Here we give the Poisson's ratio, elastic constant C33 and elastic constant C44 for 17 crystals of three elements. These are calculated values, obtained with PET-MAD-S 1.6 in UPET.

| crystal | structure | Poisson's ratio | C33 (GPa) | C44 (GPa) |
|---|---|---|---|---|
| AlBN2 | P-4m2 | 0.2143 | 536 | 218.93 |
| Ga2InN3 | P-3m1 | 0.2761 | 471 | 112.67 |
| Zr6CN3 | R3 | 0.2262 | 323 | 112.49 |
| MoGeO2 | R-3m | 0.2965 | 290 | 68.66 |
| AlCu2Pt | P-3m1 | 0.3078 | 273 | 60.42 |
| AlInS3 | P6_3/mmc | 0.3322 | 164 | 43.11 |
| AlInP2 | R3m | 0.2826 | 140 | 32.19 |
| Ag2AuSn | P-3m1 | 0.3990 | 136 | 22.31 |
| Zn5Cd2S7 | R3m | 0.3326 | 133 | 21.11 |
| CuAg2Sn | P3m1 | 0.4033 | 128 | 17.13 |
| LiMgC12 | P6/mmm | 0.2308 | 121 | 14.16 |
| Mg2CdBi2 | P-3m1 | 0.4227 | 70 | 7.16 |
| Li2PbF6 | P321 | 0.2972 | 60 | 19.58 |
| BaInPt | P-6m2 | 0.3965 | 57 | 19.50 |
| ScCuTe2 | I-42d | 0.4281 | 51 | 12.14 |
| TiAg4S4 | I-42m | 0.3582 | 46 | 7.15 |
| Tl2BrCl | R-3m | 0.3717 | 22 | 12.67 |

The highest elastic constant C44 in the table, 218.93 GPa, is found for AlBN2. At the other end, TiAg4S4 has the lowest elastic constant C44, 7.15 GPa. Crystals with a higher elastic constant C33 tend to have a higher elastic constant C44 as well, though not without exceptions.

CuAg2Sn goes against the trend when set beside Li2PbF6. Its elastic constant C33 is higher, 128 GPa against 60 GPa, while its elastic constant C44 is lower, 17.13 GPa against 19.58 GPa. Among the crystals that contain nitrogen, 3 in number, the mean elastic constant C44 is 148.03 GPa, against 25.52 GPa among the others.